## Table of density and volume per atom for crystals that contain scandium

This log entry collects the density and volume per atom of 9 crystals that contain scandium, calculated at the PBE level in VASP. The mean atomic mass follows from the formula alone and is not an output of the runs.

| crystal | structure | density (g/cm³) | mean atomic mass (u) | volume per atom (Å³) |
|---|---|---|---|---|
| ScTa3 | P4/mmm | 12.49 | 147 | 19.5 |
| Sc2SnSe5 | I4/mmm | 5.66 | 75 | 22.1 |
| Sc4Al | I4/m | 3.08 | 41 | 22.3 |
| NaScSe2 | P4/nmm | 3.98 | 56 | 23.5 |
| Sc4InSb | P4/mmm | 4.33 | 69 | 26.6 |
| ScGaTe3 | R-3m | 4.82 | 99 | 34.3 |
| ErSc2Sb3 | P3m1 | 4.57 | 104 | 37.7 |
| K3Sc | Cu3Au type | 1.27 | 41 | 53.1 |
| NaScTe2 | Cmmm | 2.39 | 81 | 56.1 |

As a rule, though with exceptions, the mean atomic mass is higher in crystals whose density is higher. An exception is Sc2SnSe5 against ErSc2Sb3. Its density is higher (5.66 g/cm³ against 4.57 g/cm³), yet its mean atomic mass is lower (75 u against 104 u).

Density of ErSc2Sb3 is below that of Sc2SnSe5 in spite of heavier atoms, because each atom of ErSc2Sb3 occupies more volume, 37.7 Å³ versus 22.1 Å³. The highest density in the table belongs to ScTa3 (12.49 g/cm³), the lowest density to K3Sc (1.27 g/cm³).